For 16 point defects in crystals that contain platinum, the defect formation energy and maximum shift of a host atom given below were obtained from SevenNet-0 calculations carried out in SevenNet 0.13.0.

| crystal | crystal structure | defect | defect formation energy (eV) | max. shift of a host atom (Å) |
|---|---|---|---|---|
| LaPt2Si2 | I4/mmm | La interstitial, cell of 26 atoms | 4.24 | 1.6 |
| PdPtTeS | Pmm2 | Te vacancy, cell of 31 atoms | 1.94 | 0.4 |
| PtSi | Pnma | O interstitial, cell of 33 atoms | -0.35 | 0.4 |
| AlGaPt10P2 | Pmmm | Al-on-Pt antisite (site 4 of 4), cell of 28 atoms | -1.48 | 0.4 |
| PtSeS | – | S-on-Pt antisite, sheet, cell of 36 atoms | 2.30 | 0.3 |
| Ni2PdPt | Pmmm | H interstitial, cell of 33 atoms | -0.29 | 0.2 |
| PtSb2 | Pa-3 | Sb-on-Pt antisite, cell of 24 atoms | 0.40 | 0.2 |
| PdPtGe2 | Pmn2_1 | Pd vacancy, cell of 31 atoms | 1.07 | 0.2 |
| TiPtGe | R3m | Pt-on-Ge antisite, −0.5% biaxial strain in the (111) plane, cell of 24 atoms | 0.72 | 0.2 |
| VPt3 | Cu3Au type | H interstitial, cell of 33 atoms | 0.71 | 0.2 |
| Ti2Pt2SiGe | P-4m2 | Ti vacancy (site 1 of 2), −0.75% biaxial strain in the (001) plane, cell of 47 atoms | 1.90 | 0.1 |
| Pt2Si | Fmmm | Pt vacancy, +1.2% biaxial strain in the (110) plane, cell of 23 atoms | 1.09 | 0.1 |
| NiPtSi | P3m1 | Si vacancy (next to 3 Ni and 4 Pt), cell of 23 atoms | 2.57 | 0.1 |
| Al3Pt2 | P-3m1 | Al vacancy (6-fold site), cell of 29 atoms | -0.15 | 0.1 |
| NaPt2 | cubic Laves | Pt vacancy, cell of 23 atoms | 1.72 | 0.0 |
| Co2NiPt | P4/mmm | Co-on-Ni antisite, cell of 32 atoms | 0.12 | 0.0 |

The defect formation energy ranges from -1.48 eV for the Al-on-Pt antisite in AlGaPt10P2 to 4.24 eV for the La interstitial in LaPt2Si2. Within this set, the defect formation energy gives no useful indication of the maximum shift of a host atom. Averaged over the 5 crystals that contain silicon, the defect formation energy is 1.89 eV. For the remaining crystals the mean is 0.64 eV.